For 15 mercury-doped crystals, the distance to the site's neighbours, change in volume per atom and substitution energy were calculated with PBEsol using VASP, and the results are collected below.

| crystal | crystal structure | defect | mean distance to neighbours (Å) | change in volume (%) | substitution energy (eV) |
|---|---|---|---|---|---|
| Li7NbO6 | R3 | Hg-doped, cell of 28 atoms | 2.40 | 8.091 | 5.469 |
| GaIn2Sb3 | P3m1 | Hg-doped, cell of 24 atoms | 2.76 | −0.624 | 0.539 |
| BaMg2Tl | Heusler | Hg-doped, cell of 32 atoms | 3.20 | −0.791 | −0.218 |
| Zn2GaCuSe4 | I-42m | Hg-doped, cell of 32 atoms | 2.65 | 3.518 | 1.335 |
| AlIn4Sb4As | R3m | Hg-doped, cell of 30 atoms | 2.76 | −0.476 | 0.611 |
| Cu2ZnSnSe4 | I-42m | Hg-doped, cell of 32 atoms | 2.64 | 2.944 | 0.569 |
| Al5SbAs4 | R3m | Hg-doped, cell of 40 atoms | 2.62 | 0.631 | 1.222 |
| AlGa2In2As5 | R3m | Hg-doped, cell of 30 atoms | 2.57 | −0.534 | 1.006 |
| Al2GaAsP2 | P3m1 | Hg-doped, cell of 24 atoms | 2.56 | 1.328 | 1.921 |
| NaBr | rock salt | Hg-doped, cell of 32 atoms | 3.05 | 1.221 | 3.315 |
| AlMo3 | Pm-3n | Hg-doped, cell of 32 atoms | 2.81 | 1.099 | 2.303 |
| InAuSb2 | P3m1 | Hg-doped, cell of 36 atoms | 2.84 | 0.951 | −0.080 |
| Cd4Te3Se | R3m | Hg-doped, cell of 32 atoms | 2.75 | 0.181 | 0.657 |
| InAg6Sn | P4/mmm | Hg-doped, cell of 32 atoms | 2.93 | −0.051 | 0.252 |
| GaCuSe2 | I-42d | Hg-doped, cell of 32 atoms | 2.64 | 3.412 | 1.296 |

A larger change in volume per atom tends to come with a higher substitution energy in this table. It does not hold for Hg-doped InAuSb2 and Hg-doped AlGa2In2As5. Here the crystal with the larger change in volume per atom, Hg-doped InAuSb2 (0.951 % against −0.534 %), is also the one whose substitution energy is lower (−0.080 eV against 1.006 eV). On average, the change in volume per atom comes to 3.291 % for the 3 crystals that contain copper and to 0.919 % for the remaining ones. The largest change in volume per atom belongs to Hg-doped Li7NbO6, and the smallest to Hg-doped BaMg2Tl.